Electron affinity and minimum direct gap of films with (11-20) faces: calculated values

In the table, calculated values of the electron affinity and minimum direct gap are given for 9 films with (11-20) faces. The calculations were performed with CP2K 2026.2 at the PBE+D3 level. All structures had been relaxed previously, using PBE.

| crystal | crystal structure | film | electron affinity (eV) | minimum direct gap (eV) |
|---|---|---|---|---|
| LiGaAsI(11-20) | R3m | 10.4 Å | 4.0 | 1.04 |
| LiMgH3(11-20) | R3c | 7.4 Å | 2.5 | 3.36 |
| LaLuO3(11-20) | P3m1 | 5.6 Å | 1.4 | 2.93 |
| Ga2AsP(11-20) | R3m | 4.0 Å | 3.7 | 1.94 |
| RbLaO2(11-20) | R-3m | 3.8 Å | 1.1 | 2.17 |
| CaZn2As2(11-20) | P-3m1 | 8.4 Å | 3.3 | 0.90 |
| GaInAs2(11-20) | R3m | 8.4 Å | 4.0 | 0.94 |
| Al4AsP3(11-20) | R3m | 5.9 Å | 5.3 | 0.34 |
| MgZn3O4(11-20) | P3m1 | 8.2 Å | 4.3 | 1.65 |

A tendency is observed for the electron affinity to be smaller where the minimum direct gap is larger. A departure from this tendency is seen for MgZn3O4(11-20) and CaZn2As2(11-20). Although the minimum direct gap of MgZn3O4(11-20) (1.65 eV) is larger than that of CaZn2As2(11-20) (0.90 eV), its electron affinity is larger, at 4.3 eV against 3.3 eV.

An exception is likewise recorded for LiMgH3(11-20) relative to RbLaO2(11-20). The larger minimum direct gap belongs to LiMgH3(11-20), at 3.36 eV against 2.17 eV, yet an electron affinity of 2.5 eV is obtained for LiMgH3(11-20), which is larger than the 1.1 eV of RbLaO2(11-20). The largest minimum direct gap in the table is found for LiMgH3(11-20) (3.36 eV), and the smallest for Al4AsP3(11-20) (0.34 eV). Averaged over the 5 crystals that contain arsenic, the minimum direct gap is 1.03 eV. For the remaining crystals, the average is 2.53 eV.